None of the numbers in this table were measured. They are the band gaps of 6 crystals that contain cadmium, computed with PBE0 in VASP. The mean atomic mass in the table is not a result of the calculations. It follows directly from the chemical formula.

```
crystal	structure	band gap (eV)	mean atomic mass (u)
Cs3CdBr5	I4/mcm	5.0	101.2
CdS	wurtzite	2.9	72.2
CdS	zinc blende	2.8	72.2
CdSe	zinc blende	2.1	95.7
CdTe	zinc blende	2.1	120.0
CdSe	NiAs type	1.4	95.7
```

In this table, the band gap and the mean atomic mass show no clear relation to each other. The largest band gap belongs to Cs3CdBr5 (5.0 eV), while CdSe (NiAs type) has the smallest (1.4 eV).